# The net spin moment per atom and band gap on the k-point mesh of crystals that contain nickel compared

The net spin moment per atom and band gap on the k-point mesh of 11 crystals that contain nickel were calculated with r2SCAN in VASP, and the results are collected in the following table. The calculations were done on structures relaxed beforehand with a separate method, PBE+U. Zero stands for any gap under 0.1 eV.

```
crystal             net moment per atom (μB)  gap on the k-point mesh (eV)
TlNi5F12 (Cmmm)                         0.08                           0.0
Ba3Ni2Ge4O14 (C2)                       0.09                           0.7
Na5Ni9O16 (P2/m)                        0.17                           0.1
Ni2Sn2O7 (Fd-3m)                        0.18                           0.0
ZrTlNiF7 (Cmcm)                         0.20                           3.1
FeNiGe2O6 (C2/c)                        0.20                           0.0
NbNiAgO4 (P4_322)                       0.29                           1.8
Rb4SrNi3F12 (R-3m)                      0.30                           3.3
VTl2NiO4 (Imma)                         0.37                           0.0
VGa2Ni3O8 (R-3m)                        0.50                           0.6
MnFeNi4O8 (F-43m)                       1.07                           0.0
```

No clear connection between the net spin moment per atom and the band gap on the k-point mesh can be read from these values. The net spin moment per atom ranges from 0.08 μB for TlNi5F12 up to 1.07 μB for MnFeNi4O8. Calculations of this kind do not show whether all of these crystals can actually be made, and some of them exist only on paper.